This table covers 7 crystals of space group Cmcm. The columns give formation energy and mean nearest-neighbour distance, calculated with PET-OMat-S using UPET.

| crystal | formation energy (eV/atom) | mean nearest-neighbour distance (Å) |
|---|---|---|
| LaAu | -0.851 | 3.1692 |
| CrHSe2 | -0.287 | 2.1503 |
| FeHS2 | -0.212 | 1.9484 |
| Cs2PdAs2 | -0.500 | 2.9265 |
| V3AsP2 | -0.698 | 2.4005 |
| Al3CoNiCu | -0.321 | 2.4505 |
| NbV2C | -0.362 | 2.2537 |

On the whole, the formation energy drops as the mean nearest-neighbour distance rises. The tendency does not hold for Cs2PdAs2 and V3AsP2. Cs2PdAs2 has a larger mean nearest-neighbour distance (2.9265 Å vs. 2.4005 Å). Its formation energy is nonetheless higher (-0.500 eV/atom vs. -0.698 eV/atom). For the formation energy, LaAu marks the low end of the table and FeHS2 the high end.